**Results for crystals that contain mercury: bulk modulus, Young's modulus and maximum zone-centre phonon frequency without LO shift**

For 13 crystals that contain mercury, the bulk modulus, Young's modulus and maximum zone-centre phonon frequency without LO shift were calculated with Stillinger-Weber using LAMMPS 22 Jul 2025, and the results are gathered in the following table.

```
crystal      structure  bulk modulus (GPa)  Young's modulus (GPa)  max. phonon at Γ, no LO shift (cm⁻¹)
Cd4HgS5         P6_3mc                62.5                     94                                 380.3
Cd3Hg3Se2S4         Cm                60.4                     76                                 363.4
CdHg4S5           Imm2                67.0                     72                                 360.2
Cd3Hg4Se3S4        R3m                59.4                     71                                 362.9
ZnCdHg2S4           Cm                67.4                     70                                 423.2
Zn2Hg2Se3S          Pm                65.5                     68                                 404.9
Hg5SeS4           Imm2                64.8                     62                                 346.5
ZnHg4Se3S2        Imm2                61.2                     60                                 408.0
CdHg2Se3          C222                52.2                     59                                 237.8
Cd2Hg2TeSe3         Pm                49.6                     58                                 244.8
Hg3TeSeS          P3m1                50.7                     45                                 331.2
Hg4Te3Se          P3m1                44.4                     41                                 202.3
Zn2HgTe3            P1                61.8                     39                                 239.3
```

As a rough tendency, rather than a strict rule, the Young's modulus is higher for those crystals whose maximum zone-centre phonon frequency without LO shift is higher. ZnHg4Se3S2 runs against this tendency: its maximum zone-centre phonon frequency without LO shift of 408.0 cm⁻¹ is higher than that of CdHg4S5 (360.2 cm⁻¹), yet its Young's modulus, 60 GPa, is lower than the 72 GPa found for CdHg4S5. A further exception is found for ZnCdHg2S4 and Cd4HgS5. Of the two, ZnCdHg2S4 has the higher maximum zone-centre phonon frequency without LO shift (423.2 cm⁻¹ against 380.3 cm⁻¹), yet its Young's modulus of 70 GPa is lower than the 94 GPa of Cd4HgS5. For the 4 crystals that contain tellurium, the Young's modulus averages 46 GPa, whereas for the remaining crystals it averages 70 GPa.

Calculations of this kind cannot show whether all of these crystals can actually be made, and some of them exist only on paper.